We calculated the density of states near the Fermi level and maximum atomic spin moment of 6 point defects in crystals that contain niobium with PBE. The calculations were run in SIESTA 5.4.2, and the results are collected in the table below. The crystal structures were relaxed beforehand with PBEsol, a different method from the one used for the values here.

\begin{tabular}{lrrrr}
\hline
crystal & crystal structure & defect & DOS within 0.4 eV of the Fermi level (states/eV per atom) & max. spin moment of an atom (μB) \\
\hline
NbFeO4 & Cmmm & N-doped, +2\% biaxial strain in the (001) plane, cell of 24 atoms & 0.27 & 3.966 \\
Nb4MnC2S4 & P2/m & 25\% Br & 0.36 & 3.816 \\
Nb2Cr2CN & P4mm & Fe-doped, cell of 24 atoms & 0.50 & 1.353 \\
NbFeB & P-62m & Fe vacancy, cell of 26 atoms & 0.53 & 1.267 \\
TaNbCo4 & F-43m & Ta vacancy, cell of 23 atoms & 1.39 & 0.017 \\
NbCo2 & cubic Laves & Nb vacancy, cell of 23 atoms & 1.43 & 0.011 \\
\hline
\end{tabular}

Of the crystals listed, the Nb vacancy in NbCo2 has the highest density of states near the Fermi level, at 1.43 states/eV per atom, and N-doped NbFeO4 has the lowest density of states near the Fermi level, at 0.27 states/eV per atom. If the rows are arranged by the density of states near the Fermi level, the maximum atomic spin moment runs the opposite way from the first row to the last, with no exception.